We calculated the net spin moment per atom, density of states near the Fermi level and degree of spin polarisation near the Fermi level of 8 crystals of space group P4/mmm with PBE, using SIESTA 5.4.2. The results are listed below. Before the calculations, each structure was relaxed using PBEsol. The mean atomic mass was obtained from the formula and is not an output of the runs.

```
crystal	net moment per atom (μB)	DOS within 0.2 eV of the Fermi level (states/eV per atom)	mean atomic mass (u)	degree of spin polarisation (%)
Mn3Zn4W	1.178	0.521	76.3	11.13
LaMnAu2	1.040	0.638	146.9	21.46
Co4NiRu5	0.665	1.564	80.0	36.50
Mn6GeSnC2	0.635	0.732	54.5	38.75
LiTiCo6C2	0.128	0.620	43.2	51.17
CoHgPb2O4	0.234	0.508	92.2	51.42
Mn3NiN	0.933	0.860	47.5	55.52
Ga2FeCo	0.097	0.726	63.6	56.45
```

The net spin moment per atom ranges from 0.097 μB for Ga2FeCo to 1.178 μB for Mn3Zn4W. Crystals with a higher degree of spin polarisation near the Fermi level mostly have a smaller net spin moment per atom.

The tendency does not hold for Mn3NiN and Mn6GeSnC2. Although Mn3NiN has a higher degree of spin polarisation near the Fermi level (55.52 % against 38.75 %), its net spin moment per atom of 0.933 μB is larger than the 0.635 μB of Mn6GeSnC2. The mean net spin moment per atom is 0.281 μB among the 4 crystals that contain cobalt and 0.947 μB among the rest. The degree of spin polarisation near the Fermi level hardly separates Mn3NiN (55.52 %) from Ga2FeCo (56.45 %). Their net spin moments per atom, 0.933 μB and 0.097 μB, are clearly apart.